### Formation energy, density and effective electron mass of selected crystals of space group Cm that contain sulfur

The formation energy, density and effective electron mass of 9 crystals of space group Cm that contain sulfur were determined by r2SCAN+D3(BJ) calculations in GPAW and are presented below. The mean atomic mass is not a computed quantity but follows directly from the chemical formula.

```
crystal     formation energy (eV/atom)  density (g/cm³)  electron mass (mₑ)  mean atomic mass (u)
In5BiS9                          -0.77              5.1                0.51                 71.44
Al2SeS                           -0.88              2.8                0.48                 41.25
Ga2In2SeS3                       -0.75              4.6                0.19                 68.03
Ga8TeSe6S                        -0.66              5.0                0.19                 74.45
In2SeS                           -0.70              5.6                0.29                 85.17
Ga2In2Se3S                       -0.69              5.1                0.14                 79.76
WMoSeS3                          -0.96              6.8                0.60                 75.82
W2Se3S                           -0.72              8.8                0.55                106.11
Ga4Se3S                          -0.72              4.8                0.23                 68.48
```

Among the crystals considered, W2Se3S has the highest density (8.8 g/cm³), while Al2SeS has the lowest (2.8 g/cm³). With some exceptions, the crystals with a higher mean atomic mass also show a higher density.

A counterexample is given by Ga8TeSe6S and In5BiS9. With a mean atomic mass of 74.45 u, Ga8TeSe6S exceeds In5BiS9 (71.44 u) in this respect, but its density, 5.0 g/cm³, is lower than the 5.1 g/cm³ found for In5BiS9. Although the atoms of Ga8TeSe6S are heavier, it is the less dense of the two because they occupy more space, with a volume per atom of 24.8 Å³ compared with 23.1 Å³ for In5BiS9.